The 14 crystals of space group I4/mmm in the table come with their density and volume per atom. These are PBEsol results from VASP. Note on the mass column: these values come from the formulas, not from the calculations.

| crystal | mean atomic mass (u) | density (g/cm³) | volume per atom (Å³) |
|---|---|---|---|
| Bi | 208.98 | 11.5 | 30.12 |
| Tl | 204.38 | 12.0 | 28.33 |
| Sn | 118.71 | 7.5 | 26.32 |
| Ta4N3 | 109.40 | 15.6 | 11.61 |
| CuSn3 | 104.92 | 7.7 | 22.63 |
| BaRh2As2 | 98.60 | 7.9 | 20.81 |
| PbO2 | 79.73 | 10.5 | 12.63 |
| YPd2P2 | 72.74 | 7.5 | 16.04 |
| BaNi2P2 | 63.33 | 5.9 | 17.84 |
| Mn | 54.94 | 8.8 | 10.34 |
| HBr | 40.46 | 2.8 | 24.32 |
| YNi2B2C | 39.99 | 6.3 | 10.56 |
| TiH2 | 16.63 | 4.0 | 6.98 |
| B | 10.81 | 3.1 | 5.83 |

In this table, mean atomic mass and density tend to rise together. The tendency does not hold for Sn compared with PbO2. Sn has the higher mean atomic mass, 118.71 u against 79.73 u. Its density of 7.5 g/cm³ is still lower than the 10.5 g/cm³ of PbO2. The atoms of Sn are heavier than those of PbO2. Even so, Sn is less dense. Each atom of Sn takes up 26.32 Å³, while each atom of PbO2 takes up 12.63 Å³. The larger volume per atom fully accounts for the lower density. Bi and Ta4N3 are another exception. Bi has the higher mean atomic mass, with 208.98 u against 109.40 u. Yet its density is lower, with 11.5 g/cm³ against 15.6 g/cm³. Density is the mean atomic mass divided by the volume per atom. For Bi, the mean atomic mass is larger than for Ta4N3. But the volume per atom is also larger: 30.12 Å³ against 11.61 Å³. That difference in volume is why Bi ends up less dense. The density ranges from 2.8 g/cm³ for HBr to 15.6 g/cm³ for Ta4N3.